The outward shift of the neighbours and maximum shift of a host atom in this table came from PBE+D3(BJ) calculations run in GPAW, one for each of the 14 point defects in crystals that contain tellurium.

| crystal | crystal structure | defect | mean outward shift of neighbours (Å) | max. shift of a host atom (Å) |
|---|---|---|---|---|
| WMoTe2S2 | P3m1 | Mo-on-W antisite, cell of 24 atoms | -0.002 | 0.01 |
| WTeS | P-6m2 | S vacancy, cell of 23 atoms | -0.019 | 0.04 |
| W3MoTe2Se6 | Pm | Se-on-Te antisite (next to 2 Mo and 1 W), cell of 24 atoms | -0.038 | 0.04 |
| Mo2TeSe2S | P3m1 | Se vacancy (site 2 of 2), cell of 23 atoms | -0.042 | 0.05 |
| WMoTe2Se2 | P3m1 | Te-on-Se antisite (next to 3 Mo), cell of 24 atoms | 0.051 | 0.05 |
| Ga2TeSe | P6_3mc | Ga-on-Te antisite, cell of 32 atoms | 0.065 | 0.09 |
| GaInTe2 | P-6m2 | In-on-Te antisite (next to 3 Ga), cell of 32 atoms | -0.101 | 0.15 |
| Ga3InTe2Se2 | P3m1 | Ga-on-Se antisite (site 2 of 2), cell of 32 atoms | -0.080 | 0.16 |
| BiTeCl | P6_3mc | Te-on-Bi antisite, cell of 24 atoms | 0.088 | 0.23 |
| MnBi2Te4 | R-3m | Mn vacancy, cell of 27 atoms | 0.005 | 0.26 |
| TaNbTe4 | P-6m2 | Te vacancy (next to 3 Ta), cell of 23 atoms | -0.224 | 0.27 |
| HfTeS | P3m1 | S vacancy, cell of 26 atoms | 0.293 | 0.29 |
| Ga3InTeSe3 | P3m1 | Se-on-Ga antisite (site 2 of 3), +2% biaxial strain in the (0001) plane, cell of 32 atoms | 0.188 | 0.75 |
| InTe | R3m | In vacancy (site 1 of 2), +1.2% biaxial strain in the (0001) plane, cell of 27 atoms | -0.735 | 1.34 |

Looking down the outward shift of the neighbours column, the S vacancy in HfTeS came out on top with 0.293 Å, while the In vacancy in InTe was at the other end with -0.735 Å. Here maximum shift of a host atom did not follow outward shift of the neighbours in either direction in any clear way.